Below are surface energy, mean nearest-neighbour distance and work function of 13 films with (100) faces. We calculated them with Quantum ESPRESSO at the PBE level.

\begin{tabular}{lrrrrr}
\hline
crystal & crystal structure & film & surface energy (J/m²) & mean nearest-neighbour distance (Å) & work function (eV) \\
\hline
MgHg2(100) & I4/mmm & 5.9 Å & 0.460 & 2.9627 & 3.889 \\
Y2AlGe2Sn(100) & C2/m & 20.8 Å & 1.052 & 2.8619 & 2.990 \\
Hf2SiPb(100) & Pmn2\_1 & 4.0 Å & 1.041 & 2.7698 & 4.256 \\
AlCu3(100) & Pmmn & 8.5 Å & 1.307 & 2.5769 & 4.773 \\
TiGe2(100) & Fddd & 3.8 Å & 1.365 & 2.5408 & 4.085 \\
Pt3Te2Se4(100) & C2/m & 10.1 Å & 0.614 & 2.5266 & 5.278 \\
CaAg2P2(100) & I4/mmm & 4.2 Å & 0.682 & 2.5197 & 3.275 \\
BaS2(100) & Cmmm & 10.8 Å & 0.858 & 2.4738 & 3.281 \\
TiNbP2(100) & Imm2 & 6.6 Å & 2.360 & 2.4298 & 4.595 \\
CoRuSi2(100) & P2\_1 & 4.6 Å & 2.415 & 2.3274 & 4.591 \\
WO2(100) & rutile & 10.0 Å & 1.508 & 1.9447 & 5.916 \\
MnCoB2(100) & Pmn2\_1 & 9.1 Å & 2.956 & 1.9401 & 4.957 \\
FeCoB2(100) & Pmn2\_1 & 7.5 Å & 2.991 & 1.9311 & 4.976 \\
\hline
\end{tabular}

MgHg2(100) has the largest mean nearest-neighbour distance here (2.9627 Å). FeCoB2(100) has the smallest (1.9311 Å). In this table, the surface energy tends to drop as the mean nearest-neighbour distance rises. Y2AlGe2Sn(100) breaks the pattern when set beside Pt3Te2Se4(100). Its mean nearest-neighbour distance is larger (2.8619 Å against 2.5266 Å). Its surface energy, however, is higher (1.052 J/m² against 0.614 J/m²). WO2(100) has a mean nearest-neighbour distance of 1.9447 Å and MnCoB2(100) one of 1.9401 Å. Their surface energy values, 1.508 J/m² and 2.956 J/m², lie well apart.